We calculated the Poisson's ratio, transverse speed of sound, Young's modulus and volume per atom of 15 crystals of space group Imm2 that contain selenium with PBEsol, using VASP, and collected the results in this table.

```
crystal	Poisson's ratio	transverse speed of sound (km/s)	Young's modulus (GPa)	volume per atom (Å³)
Hg3TeSeS	0.3757	1.3	37.37	29.578
Hg3Te2Se	0.3564	1.3	38.52	32.634
Cd2Hg3Te4Se	0.3545	1.4	37.63	33.284
In2Se2S	0.2669	1.6	33.27	27.671
ZnCdHgSe3	0.3562	1.7	48.01	26.412
Cd5TeSe2S2	0.3629	1.7	43.40	27.834
ZnCd2Se3	0.3494	1.8	50.74	26.141
MgZn3CdSe5	0.3360	2.1	57.61	24.234
Mg3TeSeS	0.3623	2.1	38.27	27.014
Ga2Se2S	0.2319	2.1	52.59	23.456
Zn3TeSeS	0.3052	2.3	73.84	23.057
Al2Se2S	0.2314	2.4	49.73	23.653
Zn5TeSeS3	0.3043	2.5	77.10	21.458
MgZn2SeS2	0.3307	2.6	67.88	21.349
Al2SeS2	0.2433	2.6	51.35	22.235
```

- In most cases, the crystals with a higher transverse speed of sound show a smaller volume per atom.
- Mg3TeSeS and ZnCd2Se3 go against the trend. With 2.1 km/s against 1.8 km/s, Mg3TeSeS has the higher transverse speed of sound, yet its volume per atom of 27.014 Å³ is larger than the 26.141 Å³ of ZnCd2Se3.
- The mean volume per atom is 30.477 Å³ across the 4 crystals that contain mercury, compared with 24.373 Å³ across the others.
- Here the volume per atom doesn't follow a steady trend as one element moves down its group: Al2Se2S 23.653 Å³, Ga2Se2S 23.456 Å³, In2Se2S 27.671 Å³.
- The largest volume per atom in the table belongs to Cd2Hg3Te4Se, at 33.284 Å³, and the smallest volume per atom belongs to MgZn2SeS2, at 21.349 Å³.